# Shear modulus, formation energy and volume per atom across crystals of space group Cm

MACE-MPA-0 calculations in MACE gave the shear modulus, formation energy and volume per atom listed here for 8 crystals of space group Cm. Mean atomic masses come from the formulas, not from the calculations.

| crystal | mean atomic mass (u) | shear modulus (GPa) | formation energy (eV/atom) | volume per atom (Å³) |
|---|---|---|---|---|
| Ca5MgSe6 | 58.21 | 6 | -1.68 | 34.6 |
| In6AsP5 | 76.56 | 18 | -0.12 | 27.0 |
| Al6AsP5 | 32.64 | 30 | -0.31 | 21.4 |
| Ga6AsP5 | 54.01 | 35 | -0.28 | 21.1 |
| Ta3Se2S2 | 109.27 | 60 | -0.78 | 18.5 |
| Al3Cu4AgPt2 | 83.32 | 40 | -0.35 | 15.1 |
| NiPtRu2 | 113.98 | 128 | 0.06 | 13.7 |
| GdGa3O6 | 46.24 | 40 | -2.34 | 12.6 |

In most cases, a crystal with a larger volume per atom has a lower shear modulus. Compare Ta3Se2S2 and GdGa3O6: the volume per atom of Ta3Se2S2 is larger (18.5 Å³ against 12.6 Å³), but its shear modulus is higher (60 GPa against 40 GPa).